Calculated values of minimum optical phonon frequency and elastic constant C13 are given for 6 crystals of space group P4mm that contain oxygen. All calculations were carried out in SevenNet at the SevenNet-l3i5 level.

```
crystal    min. optical phonon at Γ (cm⁻¹)  C13 (GPa)
SrTaNO2                               94.4       95.3
CsNbO3                                74.8       36.3
CaTaNO2                               82.3       85.9
BaTaNO2                              118.9       85.6
Mg2MnZnO4                            106.7       98.2
MoTeO6                              -119.3       20.0
```

For most crystals in the table, a higher elastic constant C13 is accompanied by a higher minimum optical phonon frequency. One deviation is found for SrTaNO2 and BaTaNO2. The elastic constant C13 is 95.3 GPa for SrTaNO2 and 85.6 GPa for BaTaNO2, while the minimum optical phonon frequency is 94.4 cm⁻¹ and 118.9 cm⁻¹, so the minimum optical phonon frequency of SrTaNO2 is lower despite its higher elastic constant C13.

For the series CaTaNO2 82.3 cm⁻¹, SrTaNO2 94.4 cm⁻¹, BaTaNO2 118.9 cm⁻¹, where only one element changes down its group, the minimum optical phonon frequency is found to increase monotonically. The minimum optical phonon frequency ranges from -119.3 cm⁻¹ for MoTeO6 to 118.9 cm⁻¹ for BaTaNO2.

A negative value in the frequency column is to be read as an imaginary frequency. It follows that the structure is not stable in this form.